## Effective electron mass, formation energy and band gap of crystals of three elements

Using GPAW 26.7.0 at the PBEsol level, we obtain the effective electron mass, formation energy and band gap for 6 crystals of three elements. The table below summarizes them.

| crystal | structure | electron mass (mₑ) | formation energy (eV/atom) | band gap (eV) |
|---|---|---|---|---|
| In2B3N5 | Imm2 | 0.4 | -0.34 | 1.259 |
| Ag2SnCl6 | Fm-3m | 0.4 | -0.52 | 1.388 |
| Sn2CO6 | C2 | 0.3 | -1.30 | 1.239 |
| InBiF4 | Cmmm | 0.7 | -2.03 | 1.287 |
| MgV2O6 | C2/m | 2.7 | -2.44 | 2.514 |
| LuYO3 | R-3c | 0.5 | -3.44 | 2.987 |

The band gap spans a range from 1.239 eV for Sn2CO6 to 2.987 eV for LuYO3. Crystals with a larger band gap mostly have a lower formation energy. In2B3N5 and Sn2CO6 depart from the trend. With a band gap of 1.259 eV, In2B3N5 exceeds Sn2CO6 (1.239 eV), yet the formation energy of In2B3N5, -0.34 eV/atom, is higher than that of Sn2CO6, -1.30 eV/atom. The band gaps from PBEsol tend to be smaller than those found by measurement.